What follows is a table of 14 crystals that contain oxygen. For each, the maximum atomic spin moment and density of states near the Fermi level come from calculations with r2SCAN, carried out in VASP 6.6.1. The atomic positions and cell shapes come from an earlier relaxation with PBEsol, a different method from the one used for the values themselves.

| crystal | structure | max. spin moment of an atom (μB) | DOS within 0.2 eV of the Fermi level (states/eV per atom) |
|---|---|---|---|
| LaEuNi2O6 | P4/mmm | 6.1 | 0.5 |
| FeHO2 | Cmcm | 4.1 | 0.2 |
| CaFePb2O4 | Pmmm | 3.4 | 0.2 |
| BaFe2SnO6 | P4/mmm | 3.3 | 0.4 |
| MnNiPd2O4 | P2/m | 3.0 | 0.3 |
| SrFeSiO2 | P4/mmm | 2.9 | 0.4 |
| V2AlGaO6 | R3 | 1.9 | 0.1 |
| CaLaCo2O6 | Fm-3m | 1.8 | 0.8 |
| MgCoO2 | P4/mmm | 1.4 | 0.4 |
| VO2 | P4_2/mnm | 1.1 | 0.4 |
| NaNiO2 | R-3m | 0.9 | 0.5 |
| La2GaRuO6 | P4/mmm | 0.8 | 0.2 |
| CaIrO3 | Cmcm | 0.6 | 0.3 |
| TiNbO4 | R-3m | 0.6 | 0.6 |

If we separate the 4 crystals that contain iron from the rest, the mean maximum atomic spin moment comes to 3.4 μB for that group and 1.8 μB for the others. The maximum atomic spin moment does not appear to follow the density of states near the Fermi level in any clear way for this set of crystals.